The following table gives 10 crystals that contain chlorine together with their band gap and mean nearest-neighbour distance, as obtained from HSE06+D3 calculations run in VASP. The mean atomic mass in the table is not a calculated result. It follows directly from the chemical formula.

<table>
<tr><th>crystal</th><th>structure</th><th>band gap (eV)</th><th>mean nearest-neighbour distance (Å)</th><th>mean atomic mass (u)</th></tr>
<tr><td>HgCl2</td><td>fluorite</td><td>1.117</td><td>2.842</td><td>90.5</td></tr>
<tr><td>H5C9SClO</td><td>P-1</td><td>2.067</td><td>1.264</td><td>11.6</td></tr>
<tr><td>HC4NCl</td><td>P-1</td><td>2.365</td><td>1.314</td><td>14.1</td></tr>
<tr><td>AuCl3</td><td>P2_1/c</td><td>2.596</td><td>2.267</td><td>75.8</td></tr>
<tr><td>CdH14C14N2Cl2O</td><td>P-1</td><td>2.876</td><td>1.251</td><td>12.0</td></tr>
<tr><td>C5Cl4</td><td>P2_1/c</td><td>3.080</td><td>1.529</td><td>22.4</td></tr>
<tr><td>GaHgCl4</td><td>P-1</td><td>3.947</td><td>2.238</td><td>68.7</td></tr>
<tr><td>HgH4C3NCl2</td><td>P-1</td><td>4.209</td><td>1.475</td><td>29.6</td></tr>
<tr><td>GeCl3</td><td>R-3</td><td>4.879</td><td>2.122</td><td>44.7</td></tr>
<tr><td>AsCl3</td><td>R-3</td><td>5.097</td><td>2.185</td><td>45.3</td></tr>
</table>

Of all the crystals in the table, AsCl3 has the largest band gap, at 5.097 eV, and HgCl2 the smallest band gap, at 1.117 eV. We looked for a connection between mean atomic mass and band gap in these data but found none that is clear.

It should be kept in mind that these calculations cannot show whether each crystal can be made. Some exist only on paper.